### Table of formation energy and volume per atom for crystals that contain chromium

Calculations with MACE-MPA-0, carried out in MACE, gave the formation energy and volume per atom of 12 crystals that contain chromium shown in the table.

<table>
<tr><th>crystal</th><th>formation energy (eV/atom)</th><th>volume per atom (Å³)</th></tr>
<tr><td>CrB2 (P6_3/mmc)</td><td>-0.401</td><td>7.838</td></tr>
<tr><td>Nb2CrCN2 (Imm2)</td><td>-0.633</td><td>10.323</td></tr>
<tr><td>CrFeCoNi (Pmm2)</td><td>0.055</td><td>11.154</td></tr>
<tr><td>CrFe3 (C2/m)</td><td>0.147</td><td>11.435</td></tr>
<tr><td>V2CrFe (Heusler)</td><td>-0.141</td><td>12.100</td></tr>
<tr><td>Ti2CrSi6 (C222)</td><td>-0.475</td><td>13.247</td></tr>
<tr><td>Cr3Ag2TeSeS5 (P3)</td><td>-0.417</td><td>18.013</td></tr>
<tr><td>LaCrSi (P4/nmm)</td><td>-0.355</td><td>21.039</td></tr>
<tr><td>VCrS4 (I-4)</td><td>-0.487</td><td>23.996</td></tr>
<tr><td>CrMoBiSb3 (Pm)</td><td>0.193</td><td>24.148</td></tr>
<tr><td>Cr2FeTe4 (spinel)</td><td>-0.105</td><td>25.958</td></tr>
<tr><td>Cr2Br5 (C2/c)</td><td>-0.752</td><td>27.932</td></tr>
</table>

The data gave no indication that the formation energy and the volume per atom were related. Averaged over the 4 crystals that contain iron, the formation energy was -0.011 eV/atom, whereas the average over the rest was -0.416 eV/atom. The formation energy was highest for CrMoBiSb3 (0.193 eV/atom) and lowest for Cr2Br5 (-0.752 eV/atom).